# Table of mean nearest-neighbour distance and minimum direct gap for sheets that contain indium

This table reports calculated mean nearest-neighbour distance and minimum direct gap for 10 sheets that contain indium. The calculations were made with PBE in CP2K 2026.2.

```
crystal       mean nearest-neighbour distance (Å)  minimum direct gap (eV)
InBCO                                        1.90                      0.8
AlInO3                                       1.99                      1.6
In4N3Cl3                                     2.26                      0.8
TaNbIn2P4Cl4                                 2.49                      0.4
TaNbIn2P4Br4                                 2.55                      0.4
InGe2SbS5                                    2.67                      0.9
In2Se3                                       2.75                      0.7
ScInTe3                                      2.84                      0.5
InSbTeSe2                                    2.89                      0.2
InSbTe3                                      3.01                      1.0
```

Among these crystals, the minimum direct gap reaches its maximum of 1.6 eV for AlInO3 and its minimum of 0.2 eV for InSbTeSe2. I find no clear connection between the minimum direct gap and the mean nearest-neighbour distance of these crystals.